Calculated formation energy and band gap of crystals that contain magnesium

We calculate the formation energy and band gap of 10 crystals that contain magnesium with PBEsol, using GPAW, and collect the values in the table below. The mean atomic mass column derives from the formula of each crystal, not from the calculations.

\begin{tabular}{lrrr}
\hline
crystal & mean atomic mass (u) & formation energy (eV/atom) & band gap (eV) \\
\hline
Mg2SiH2O5 (Imm2) & 16 & -2.275 & 4.3 \\
SrMgF4 (R-3m) & 31 & -3.586 & 5.8 \\
Li4Mg2Sn2SeS7 (P1) & 39 & -1.047 & 2.3 \\
Mg5Ga2In (C222) & 47 & -0.084 & 0.0 \\
Mg3Ru2 (P4\_132) & 55 & -0.086 & 0.0 \\
Mg3Cd3Se2S4 (Cm) & 58 & -0.950 & 0.5 \\
MgZnSnSe4 (Ama2) & 75 & -0.642 & 1.1 \\
LiMgAgTe2 (C2/m) & 79 & -0.322 & 0.0 \\
Cs2MgHfBr6 (P-3m1) & 95 & -1.544 & 0.0 \\
Mg2AlGaAu4 (P-3m1) & 117 & -0.505 & 0.0 \\
\hline
\end{tabular}

Mg5Ga2In has the highest formation energy in the table, at -0.084 eV/atom, and SrMgF4 the lowest, at -3.586 eV/atom. A higher formation energy tends to go with a smaller band gap in this table. The tendency does not hold between MgZnSnSe4 and Cs2MgHfBr6: the formation energy is -0.642 eV/atom for MgZnSnSe4 and -1.544 eV/atom for Cs2MgHfBr6, but the band gap is 1.1 eV for MgZnSnSe4 and 0.0 eV for Cs2MgHfBr6, so MgZnSnSe4 has the larger band gap. With PBEsol, calculated band gaps typically fall short of measured ones.